In the table I have put together the maximum gap near the Fermi level, outward shift of the neighbours and maximum shift of a host atom of 6 point defects in crystals that contain gallium. I calculated every value myself in Quantum ESPRESSO at the PBEsol level.

| crystal | crystal structure | defect | max. gap near the Fermi level (eV) | mean outward shift of neighbours (Å) | max. shift of a host atom (Å) |
|---|---|---|---|---|---|
| GaP | zinc blende | P-on-Ga antisite, cell of 32 atoms | 0.512 | 0.043 | 0.04 |
| AlGaInN3 | P3m1 | Ga-on-Al antisite (site 2 of 2), cell of 36 atoms | 0.748 | 0.049 | 0.05 |
| Al4Ga2As5P | P3m1 | Al vacancy (site 4 of 4), cell of 35 atoms | 0.590 | -0.243 | 0.27 |
| AlGaB2N4 | Amm2 | N vacancy (next to 2 B), cell of 31 atoms | 1.948 | 0.247 | 0.28 |
| GaInN2 | R3m | N vacancy (next to 3 Ga and 1 In), cell of 27 atoms | 1.411 | 0.048 | 0.33 |
| Ga2B3N5 | Cm | N vacancy (site 5 of 5), cell of 29 atoms | 1.519 | 0.201 | 0.59 |

I found the largest maximum gap near the Fermi level for the N vacancy in AlGaB2N4, at 1.948 eV, while the smallest belongs to the P-on-Ga antisite in GaP, at 0.512 eV. In general I found that a larger maximum gap near the Fermi level goes together with a larger outward shift of the neighbours, but not in every case. For the Al vacancy in Al4Ga2As5P and the P-on-Ga antisite in GaP, the relation is reversed. The maximum gap near the Fermi level of the Al vacancy in Al4Ga2As5P is larger (0.590 eV against 0.512 eV), but its outward shift of the neighbours is smaller (-0.243 Å against 0.043 Å).